Below are 10 germanium vacancies in crystals that contain germanium with their defect formation energy, outward shift of the neighbours and maximum shift of a host atom. The values come from calculations with PBEsol, run in Quantum ESPRESSO.

| crystal | crystal structure | defect | defect formation energy (eV) | mean outward shift of neighbours (Å) | max. shift of a host atom (Å) |
|---|---|---|---|---|---|
| Si3Ge3C2 | P3m1 | Ge vacancy (next to 1 C), cell of 31 atoms | -0.9 | 0.158 | 0.491 |
| NbGe2 | P6_222 | Ge vacancy, cell of 26 atoms | 1.3 | -0.032 | 0.168 |
| TiPdGe | P-62m | Ge vacancy (next to 6 Pd and 3 Ti), cell of 26 atoms | 1.6 | -0.184 | 0.327 |
| Sc2GeTe3Se | – | Ge vacancy, sheet, cell of 27 atoms | 1.6 | -0.120 | 0.199 |
| LaCu2Ge2 | I4/mmm | Ge vacancy, cell of 24 atoms | 2.3 | -0.197 | 0.242 |
| Si2Ge | P3m1 | Ge vacancy (site 2 of 2), cell of 23 atoms | 2.5 | -0.609 | 2.011 |
| Ti2Pt2SiGe | R3m | Ge vacancy, cell of 23 atoms | 4.0 | 0.030 | 0.061 |
| Ge3Sn3N8 | Pm | Ge vacancy (site 1 of 3), cell of 27 atoms | 8.9 | 0.033 | 0.458 |
| SiGeO4 | I-4 | Ge vacancy, cell of 29 atoms | 9.2 | -0.322 | 1.000 |
| TiGeO4 | F-43m | Ge vacancy, cell of 23 atoms | 13.4 | -0.061 | 0.061 |

The largest value of the defect formation energy is 13.4 eV, for the Ge vacancy in TiGeO4. The smallest is -0.9 eV, for the Ge vacancy in Si3Ge3C2. The defect formation energy and the outward shift of the neighbours show no clear relation in this table. Defect energies here are for neutral defects. Atoms come from or go to the pure elements.